**Computed effective electron mass, minimum direct gap, volume per atom and effective hole mass of crystals of three elements**

This table holds effective electron mass, minimum direct gap, volume per atom and effective hole mass of 9 crystals of three elements. None of it is measured. I calculated everything with PBE in VASP.

| crystal | structure | electron mass (mₑ) | minimum direct gap (eV) | volume per atom (Å³) | hole mass (mₑ) |
|---|---|---|---|---|---|
| Li4AgI5 | I4/mmm | 0.821 | 2.697 | 27.9 | 0.5 |
| Sc4In3N7 | R3m | 0.526 | 1.399 | 12.2 | 0.4 |
| ZrHfS4 | P-4m2 | 0.518 | 0.912 | 20.6 | 0.4 |
| Si2As2O | Cmc2_1 | 0.429 | 1.436 | 21.0 | 0.8 |
| Si3Pb2C5 | Cm | 0.323 | 1.095 | 13.3 | 0.5 |
| K4CdP2 | R-3m | 0.266 | 0.913 | 36.9 | 2.3 |
| SiSn3O8 | Immm | 0.207 | 1.237 | 11.4 | 1.4 |
| MgGa2N2 | R-3m | 0.157 | 1.403 | 12.0 | 0.3 |
| MgZn3Se4 | P3m1 | 0.110 | 1.337 | 24.4 | 0.3 |

The volume per atom is largest for K4CdP2, with 36.9 Å³, and smallest for SiSn3O8, with 11.4 Å³. There is no obvious link between the effective hole mass and the volume per atom in these data.